## Formation energy, mean nearest-neighbour distance and net spin moment per atom of crystals of three elements

The table gives calculated values of the formation energy, mean nearest-neighbour distance and net spin moment per atom for 6 crystals of three elements. The calculations were done in Quantum ESPRESSO 7.5 with PBE.

| crystal | formation energy (eV/atom) | mean nearest-neighbour distance (Å) | net moment per atom (μB) |
|---|---|---|---|
| Co2NiPt (P4mm) | 0.0357 | 2.4763 | 1.2 |
| MnTlF3 (cubic perovskite) | -2.1534 | 2.3286 | 1.0 |
| MnCoPb (P6_3/mmc) | 0.4093 | 2.6563 | 1.5 |
| FePdAs (P-62m) | -0.0027 | 2.5166 | 0.9 |
| MnCo2Ni (I4/mmm) | 0.0695 | 2.4913 | 1.8 |
| CrWN2 (P-3m1) | -0.3355 | 2.0847 | 0.0 |

As a rough trend, the mean nearest-neighbour distance is larger for crystals whose formation energy is higher. Co2NiPt and FePdAs go against this tendency. Co2NiPt has the higher formation energy of the two (0.0357 eV/atom against -0.0027 eV/atom), but its mean nearest-neighbour distance (2.4763 Å) is smaller than that of FePdAs (2.5166 Å). The formation energy ranges from -2.1534 eV/atom for MnTlF3 up to 0.4093 eV/atom for MnCoPb.